Crystals of space group P3m1: computed lattice parameter a and minimum direct gap

The table lists lattice parameter a and minimum direct gap for 7 crystals of space group P3m1, calculated at the optB86b-vdW level with VASP. Some of these crystals exist only on paper. Calculations of this kind leave open whether they can be made.

| crystal | a (Å) | minimum direct gap (eV) |
|---|---|---|
| AlGaSbP | 4.0957 | 0.25 |
| Al6SbAs3P2 | 4.0267 | 0.49 |
| Al4TeSeS2 | 3.7509 | 1.13 |
| PtSeS | 3.6466 | 0.71 |
| B3BiAs2 | 3.5626 | 0.67 |
| W2TeSe2S | 3.3186 | 0.85 |
| AlBN2 | 2.8637 | 5.04 |

Among these crystals, the largest minimum direct gap belongs to AlBN2 and the smallest minimum direct gap to AlGaSbP. Crystals with a larger minimum direct gap mostly have a smaller lattice parameter a, though not without exception. Compare Al4TeSeS2 with B3BiAs2: the minimum direct gap is 1.13 eV against 0.67 eV, while the lattice parameter a is 3.7509 Å against 3.5626 Å, so the lattice parameter a of Al4TeSeS2 is larger despite its larger minimum direct gap.